## Computed ionisation energy, electron affinity and band gap for films that contain oxygen

Calculations with PBEsol in Quantum ESPRESSO 7.5 give the ionisation energy, electron affinity and band gap of 7 films that contain oxygen, collected in the table. Before the calculations, each crystal structure was relaxed with PBE.

| crystal | crystal structure | film | ionisation energy (eV) | electron affinity (eV) | band gap (eV) |
|---|---|---|---|---|---|
| Si3GeO8(100) | Cmmm | 9.1 Å | 7.8 | 4.9 | 2.87 |
| HfGeO4(001) | I4_1/a | 7.9 Å | 7.6 | 4.1 | 3.47 |
| TiSiO4(010) | Cmmm | 9.5 Å | 7.4 | 6.8 | 0.58 |
| YTaO4(100) | I-4m2 | 8.0 Å | 6.6 | 3.1 | 3.55 |
| HfO2(100) | P4_2/nmc | 9.0 Å | 5.1 | 1.9 | 3.11 |
| ZrGeSeO3(001) | – | 11 Å, Se at the surface | 4.9 | 4.6 | 0.25 |
| Sr2ZrHfO6(001) | P2_1/c | 8.8 Å | 5.8 | 2.3 | 3.55 |

A larger band gap mostly goes with a smaller electron affinity. The trend does not hold for YTaO4(100) and HfO2(100). Although the band gap of YTaO4(100) is larger (3.55 eV versus 3.11 eV), its electron affinity, 3.1 eV, is larger than that of HfO2(100), 1.9 eV.